## Cadmium-doped crystals: distance to the site's neighbours, substitution energy and change in volume per atom

This table contains distance to the site's neighbours, substitution energy and change in volume per atom of 12 cadmium-doped crystals. The values come from PBE calculations run in CP2K 2026.2.

```
crystal      crystal structure                                                               defect  mean distance to neighbours (Å)  substitution energy (eV)  change in volume (%)
NaLuS2                    R-3m                                           Cd-doped, cell of 28 atoms                             2.94                       2.7                 0.905
Al2Ru                     Fddd                                           Cd-doped, cell of 24 atoms                             2.74                       2.4                 2.063
AlPt                     P2_13                                           Cd-doped, cell of 32 atoms                             2.76                       2.3                 1.581
VBi2AsO8                   I-4                                           Cd-doped, cell of 24 atoms                             2.46                       1.8                -2.628
LaPtSb            half-Heusler                                           Cd-doped, cell of 24 atoms                             3.06                       1.7                 0.463
TiTaAl6                   Cmmm  Cd-doped, +1.5% biaxial strain in the (001) plane, cell of 32 atoms                             2.88                       1.4                 0.766
Al2InP3                 Cmc2_1                                           Cd-doped, cell of 36 atoms                             2.59                       1.2                -0.031
Al3GaSbAs2P                 Pm                                           Cd-doped, cell of 32 atoms                             2.67                       0.9                 0.834
Al2InAsP2                 Imm2                                           Cd-doped, cell of 30 atoms                             2.62                       0.8                -0.259
GaInBi2O6                   R3                                           Cd-doped, cell of 30 atoms                             2.22                       0.4                -2.058
RuBiO3                     R3c                                           Cd-doped, cell of 30 atoms                             2.53                      -0.4                -0.557
HgSe                    P3_221                                           Cd-doped, cell of 24 atoms                             2.66                      -0.7                -1.461
```

- The change in volume per atom ranges from -2.628 % for Cd-doped VBi2AsO8 to 2.063 % for Cd-doped Al2Ru.
- Crystals with a larger distance to the site's neighbours tend to have a larger change in volume per atom as well.
- Cd-doped LaPtSb and Cd-doped Al2Ru do not follow this tendency. Cd-doped LaPtSb has the larger distance to the site's neighbours (3.06 Å against 2.74 Å), but its change in volume per atom is smaller (0.463 % against 2.063 %).

The energies below are for neutral defects and assume that atoms are exchanged with the pure elements.